We used VASP with PBE to calculate the volume per atom, density, maximum zone-centre phonon frequency without LO shift and band gap of 7 crystals that contain selenium. The table shows the values.

| crystal | structure | volume per atom (Å³) | density (g/cm³) | max. phonon at Γ, no LO shift (cm⁻¹) | band gap (eV) |
|---|---|---|---|---|---|
| CdPb2Se3 | P-3m1 | 27.790 | 7.61 | 146.8 | 0.5 |
| InAgSe2 | I-42d | 28.970 | 5.45 | 192.0 | 0.0 |
| WSe3 | P6/mmm | 32.825 | 5.32 | 253.3 | 0.0 |
| ZnCdSe2 | R3m | 26.689 | 5.22 | 197.7 | 0.6 |
| Ge2SeS | R-3m | 21.361 | 4.98 | 191.1 | 0.0 |
| Zn5CdSe2S4 | P3m1 | 22.237 | 4.51 | 323.8 | 1.3 |
| Na8SeS3 | Pm-3m | 24.399 | 2.04 | 242.0 | 2.3 |

There is a tendency for the volume per atom to increase with the density. For CdPb2Se3 and WSe3 the order is not as expected. CdPb2Se3 has a higher density (7.61 g/cm³ against 5.32 g/cm³) and a smaller volume per atom (27.790 Å³ against 32.825 Å³). We obtain the density as the mean atomic mass over the volume per atom. For masses in u and volumes in Å³, the factor 1.6605 converts the result to g/cm³. Crystals that contain sulfur (3 of them) have a mean volume per atom of 22.666 Å³, compared with 29.069 Å³ for the others. The volume per atom is largest for WSe3 and smallest for Ge2SeS.

Calculated with PBE, band gaps are usually smaller than in measurements.